**Values of density and formation energy in a set of crystals that contain iridium**

All entries in the table come from PET-OMat-S calculations in UPET and give the density and formation energy of 7 crystals that contain iridium.

| crystal | density (g/cm³) | formation energy (eV/atom) |
|---|---|---|
| AlIr (P2_13) | 12.766 | -0.7947 |
| NiPtIr2Si4 (Amm2) | 11.499 | -0.5304 |
| TiNiIr2Si4 (Pm) | 8.863 | -0.4037 |
| ZrTa2Co8Ir (Cm) | 12.168 | -0.2704 |
| NiIrAs (P4/nmm) | 13.278 | -0.0665 |
| CoIr (P4mm) | 16.313 | 0.0482 |
| AgIr (WC type) | 15.645 | 0.3567 |

A higher density mostly goes with a higher formation energy, though not in every case. Exceptions exist. One is AlIr, whose density of 12.766 g/cm³ is higher than the 8.863 g/cm³ of TiNiIr2Si4, while its formation energy of -0.7947 eV/atom is lower than the -0.4037 eV/atom of TiNiIr2Si4.

Values of density range from 8.863 g/cm³ for TiNiIr2Si4 to 16.313 g/cm³ for CoIr. The 3 crystals that contain nickel have a mean density of 11.213 g/cm³, the others one of 14.223 g/cm³.